Calculated gap between filled and empty levels and maximum atomic spin moment of point defects in crystals that contain gallium

The gap between filled and empty levels and maximum atomic spin moment given here for 6 point defects in crystals that contain gallium are results of PW91 calculations run in VASP 6.6.1. Structure relaxation had been done separately with PBEsol.

```
crystal     crystal structure                                                                         defect  gap between filled and empty levels (eV)  max. spin moment of an atom (μB)
GaP                      R-3m  Ga-on-P antisite, +0.75% biaxial strain in the (0001) plane, cell of 28 atoms                                      0.00                             0.000
ScAlGa2N4               P-42m                                                     Cd-doped, cell of 32 atoms                                      0.00                             0.103
GaInCu2O4               P-3m1                                                   Ga vacancy, cell of 31 atoms                                      0.00                             0.215
AlGaInN3                 Imm2                                                   In vacancy, cell of 29 atoms                                      0.18                             0.428
Al2GaInO6                  Cm                                     Al vacancy (6-fold site), cell of 29 atoms                                      0.05                             0.512
Al2GaInSe6                 P1                                                                       16.7% Ti                                      0.10                             0.752
```

A larger maximum atomic spin moment mostly goes with a larger gap between filled and empty levels in this table. An exception appears when the Al vacancy in Al2GaInO6 is compared with the In vacancy in AlGaInN3. With a maximum atomic spin moment of 0.512 μB against 0.428 μB, the Al vacancy in Al2GaInO6 has the larger maximum atomic spin moment, while its gap between filled and empty levels (0.05 eV) is smaller than that of the In vacancy in AlGaInN3 (0.18 eV). Of all entries, Al2GaInSe6 with 16.7% Ti has the largest maximum atomic spin moment (0.752 μB) and the Ga-on-P antisite in GaP the smallest maximum atomic spin moment (0.000 μB).